**The Debye temperature, minimum optical phonon frequency and Poisson's ratio of crystals of space group Cmmm**

This table gives calculated values of the Debye temperature, minimum optical phonon frequency and Poisson's ratio for 19 crystals of space group Cmmm, with every calculation done in UPET at the PET-OMat-S level.

```
crystal      elastic Debye temperature (K)  min. optical phonon at Γ (cm⁻¹)  Poisson's ratio
AlIn3Pd2                            181.78                             50.4             0.39
NiAg3                               242.49                             41.4             0.36
Ge3SnSe4                            266.97                           −110.0             0.26
NbW                                 279.04                            152.5             0.38
Cu2PbO3                             308.33                           −130.4             0.33
AlNiCu2                             347.89                             90.0             0.37
Cu3Ru                               380.97                             80.7             0.33
V3Mn                                408.26                            128.2             0.37
HfTaCo4Si4                          455.84                             53.4             0.29
Ta2NiO6                             463.13                             29.2             0.31
ZrHfTi2N2                           463.54                             56.9             0.30
Ta3RuO8                             466.03                            −60.5             0.32
Co3RuSi8                            467.33                             79.2             0.35
CdCo6Cu2Si3                         472.17                            119.5             0.29
MnFe2Co3                            481.01                            128.9             0.28
TaV4RuO12                           614.94                           −237.1             0.29
TiNbMn2O8                           652.54                           −229.8             0.29
Ti3MoN4                             703.38                           −187.6             0.31
Sc2AlInN4                           731.49                            125.3             0.22
```

- For these crystals, the minimum optical phonon frequency and the Poisson's ratio vary without any clear connection to each other.
- The two ends of the range of minimum optical phonon frequency are NbW, with the highest minimum optical phonon frequency of 152.5 cm⁻¹, and TaV4RuO12, with the lowest minimum optical phonon frequency of −237.1 cm⁻¹.
- In terms of minimum optical phonon frequency, V3Mn and MnFe2Co3 are almost the same (128.2 cm⁻¹ against 128.9 cm⁻¹), whereas their Poisson's ratio is clearly different (0.37 against 0.28).

Whenever a frequency in the table is negative, it indicates an imaginary mode, and the structure is then not stable in this form.